## The Young's modulus, elastic constant C33 and minimum optical phonon frequency of crystals that contain selenium

We collect here the Young's modulus, elastic constant C33 and minimum optical phonon frequency of 13 crystals that contain selenium. PET-OMAD-S calculations in UPET provide every value.

| crystal | structure | Young's modulus (GPa) | C33 (GPa) | min. optical phonon at Γ (cm⁻¹) |
|---|---|---|---|---|
| HfSe | WC type | 223.8 | 277.76 | 223 |
| Zn2CdSe2S | I-4m2 | 64.2 | 85.67 | 48 |
| ZnBe2Cd3Se5S | P3m1 | 60.3 | 135.20 | 24 |
| Sn2Pb2TeSe3 | P4/mmm | 57.5 | 128.02 | -61 |
| Zn2Cd3Se2S3 | R3m | 55.5 | 105.26 | 29 |
| TaNbCu6Se8 | P-42m | 54.7 | 75.07 | 36 |
| GaIn2Se3 | P-3m1 | 52.2 | 63.48 | 62 |
| BeCd3TeSe3 | P3m1 | 48.0 | 103.67 | 28 |
| GaAgSiSe4 | I-4 | 45.1 | 53.45 | 49 |
| ZnHg7Te5Se3 | R3m | 35.2 | 73.13 | 12 |
| Na2Zn2SiSe | P4mm | 31.7 | 53.06 | 35 |
| CsAg4Se3 | P4/mmm | 27.1 | 40.16 | 34 |
| CsAu3Se2 | P-3m1 | 13.9 | 7.99 | 34 |

At the top of the range in Young's modulus stands HfSe with 223.8 GPa. At the bottom stands CsAu3Se2 with 13.9 GPa. As a rule, the crystals with the higher elastic constant C33 also show the higher Young's modulus. Sn2Pb2TeSe3 and Zn2CdSe2S run against this trend: Sn2Pb2TeSe3 has the higher elastic constant C33 (128.02 GPa against 85.67 GPa), yet its Young's modulus is lower, 57.5 GPa against 64.2 GPa. Whenever the table gives a negative phonon frequency, it represents an imaginary one, and the corresponding structure is not stable in this form.